Computed density of states near the Fermi level, bulk modulus, Fermi velocity and shear modulus for elemental crystals

For 9 elemental crystals, the density of states near the Fermi level, bulk modulus, Fermi velocity and shear modulus were calculated with WC in SIESTA. The results are given in the following table.

```
crystal        DOS within 0.2 eV of the Fermi level (states/eV per atom)  bulk modulus (GPa)  mean Fermi velocity (×10⁵ m/s)  shear modulus (GPa)
Na (bcc)                                                            0.43                   9                           11.27                    4
Ag (P6_3/mmc)                                                       0.27                 115                           13.81                   31
Fe (hcp)                                                            1.18                 336                            3.70                  201
Pd (P6_3/mmc)                                                       2.19                 210                            2.31                   44
Pb (fcc)                                                            0.49                  45                           14.35                    9
Fe (fcc)                                                            1.58                 185                            3.85                  185
Na (I4/mmm)                                                         0.43                   9                           11.36                    4
Fe (bcc)                                                            0.92                 211                            4.12                   93
Sn (I4/mmm)                                                         0.54                  53                           14.97                   14
```

A tendency is apparent: where the bulk modulus is higher, the shear modulus is usually higher as well. One exception is Pd, compared with Fe (fcc). Although the bulk modulus of Pd is higher (210 GPa against 185 GPa), its shear modulus (44 GPa) is lower than that of Fe (fcc) (185 GPa). Averaged over the 3 crystals that contain iron, the bulk modulus is 244 GPa. For the others, the average is 74 GPa.